### Crystals of space group Amm2 that contain selenium: volume per atom, formation energy and band gap

The table lists the volume per atom, formation energy and band gap of 10 crystals of space group Amm2 that contain selenium, calculated with PBEsol in the unnamed plane-wave code. Mean atomic masses come from the chemical formulas, not from the calculations.

| crystal | mean atomic mass (u) | volume per atom (Å³) | formation energy (eV/atom) | band gap (eV) |
|---|---|---|---|---|
| Mg7ZnTe2Se6 | 60.28 | 27.25 | −1.03 | 1.645 |
| Be7HgTe2Se6 | 62.04 | 19.36 | −0.58 | 1.787 |
| AlWSeS3 | 64.33 | 19.33 | −0.53 | 0.000 |
| Mg7HgTe2Se6 | 68.73 | 28.13 | −0.98 | 1.396 |
| Y3BiSe2O4 | 69.76 | 17.37 | −2.61 | 1.710 |
| Cr2TeSe | 77.64 | 19.27 | −0.06 | 0.000 |
| MgZnCd2Se4 | 78.80 | 26.09 | −0.74 | 0.972 |
| AlWSe3S | 79.97 | 21.08 | −0.40 | 0.000 |
| Nb6PbSe16 | 88.18 | 25.38 | −0.45 | 0.000 |
| Sn5PbSe2S4 | 90.58 | 24.90 | −0.46 | 0.000 |

The 3 crystals that contain sulfur have a mean band gap of 0.000 eV. The others average 1.073 eV. The band gap mostly falls as the formation energy rises across the table. One exception is Be7HgTe2Se6. It has a higher formation energy than Mg7ZnTe2Se6, −0.58 eV/atom against −1.03 eV/atom, but a larger band gap, 1.787 eV against 1.645 eV. PBEsol usually gives band gaps below the measured values.